**Calculated minimum optical phonon frequency, transverse speed of sound and elastic constant C12 of crystals that contain silver**

The minimum optical phonon frequency, transverse speed of sound and elastic constant C12 given here for 8 crystals that contain silver were obtained by calculation, with MACE-MPA-0 as the method and MACE as the code.

```
crystal     structure  min. optical phonon at Γ (cm⁻¹)  transverse speed of sound (km/s)  C12 (GPa)
In3AgP2Se2      P-4m2                               30                               1.9      27.27
NaTaNbAgO6         R3                               76                               2.2      98.09
AgRu3          P4/mmm                               87                               2.8      80.78
Mn3Cu5Ag2      P4/mmm                               55                               1.9      62.69
MnAg2SnS4       I-42m                               50                               1.7      49.31
Ag2O            Pn-3m                               29                               0.7      58.58
AgMo             R-3m                               72                               1.6     175.55
InAgBi2         P-6m2                               33                               1.0      40.14
```

Across the table, crystals with a higher elastic constant C12 mostly have a higher minimum optical phonon frequency as well, although the link is not strict. A counterexample appears with Ag2O and InAgBi2: with 58.58 GPa against 40.14 GPa, Ag2O has the higher elastic constant C12, and still its minimum optical phonon frequency is lower, at 29 cm⁻¹ compared with 33 cm⁻¹. The highest elastic constant C12 in this set belongs to AgMo (175.55 GPa), and the lowest elastic constant C12 belongs to In3AgP2Se2 (27.27 GPa).